We look at 15 crystals that contain silicon in this table. The minimum direct gaps were calculated with HSE06@PBE, using GPAW. The geometry of each crystal was relaxed earlier, using PBEsol. Unlike the other columns, the mean atomic mass depends only on the formula.

```
crystal        structure  minimum direct gap (eV)  mean atomic mass (u)
Si7Sn              P-4m2                    0.869                  39.4
SiGe2               C2/m                    0.885                  57.8
Si7Ge              P-43m                    0.947                  33.7
Si7Ge              P-4m2                    1.240                  33.7
SiGePb2O8          P-4m2                    2.417                  53.6
Si6GeC5               R3                    2.505                  25.1
ZrSi2GeO8             Pm                    3.548                  29.0
Mg4Zr2SiGeN8          P1                    4.145                  30.8
Si2CN4              Aea2                    5.802                  17.7
ZnSi2O5             Cmcm                    6.315                  25.2
HfSiGeO6              P2                    6.369                  41.7
ZrSiO4                P2                    6.672                  30.6
Si3GeO8               P3                    6.687                  23.7
SiO2          P2_12_12_1                    7.410                  20.0
SiO2              C222_1                    7.427                  20.0
```

- Crystals with a larger minimum direct gap tend to have a lower mean atomic mass.
- HfSiGeO6 and Si6GeC5 break the pattern. HfSiGeO6 has the larger minimum direct gap, at 6.369 eV against 2.505 eV. Its mean atomic mass, 41.7 u, is higher than the 25.1 u of Si6GeC5.
- The mean minimum direct gap is 5.856 eV for the 8 crystals that contain oxygen. It is 2.342 eV for all the others.
- A similar minimum direct gap does not mean a similar mean atomic mass. Si7Sn and SiGe2 show this: 0.869 eV and 0.885 eV for the minimum direct gap, but 39.4 u and 57.8 u for the mean atomic mass.

A calculated crystal is not always a real one. Calculations of this kind do not show whether all of these can be made, and some exist only on paper.